Table of band gaps for crystals that contain hafnium

The following table reports calculated band gaps for 15 crystals that contain hafnium. The calculations were made with LDA, and SIESTA 5.4.2 was used throughout. Structural relaxation preceded these calculations and was carried out with rev-vdW-DF2. It should be understood that the mean atomic mass follows from the formula and is not a calculated result.

```
crystal              mean atomic mass (u)  band gap (eV)
Hf2Te2SeS (P3m1)                   120.54           0.00
HfSnSe2S2 (P3m1)                    86.54           0.49
HfSnO3 (R-3)                        69.04           2.25
Hf2SeS3 (P3m1)                      88.69           0.43
HfPbCO (P3m1)                      103.42           0.00
HfPt2Se6 (P-3m1)                   115.83           0.00
HfZnGe2O5 (P3m1)                    52.12           0.39
HfPtS4 (P2/m)                       83.64           0.58
ZrHfSn2Se4S4 (P3m1)                 79.27           0.48
HfSn2Se4S2 (P3m1)                   88.43           0.30
Hf2Si6Ge3C5 (P3m1)                  50.21           0.00
Hf2PtSe4S2 (P3m1)                  103.56           0.21
Hf2Se3S (P3m1)                     104.33           0.30
HfVSe2S2 (P-3m1)                    75.25           0.00
HfSi4SnC4 (R3m)                     45.76           0.00
```

Averaged over the 3 crystals that contain oxygen, the band gap amounts to 0.88 eV. For the others, the average is 0.23 eV. Within this set of crystals, the mean atomic mass shows no evident dependence on the band gap.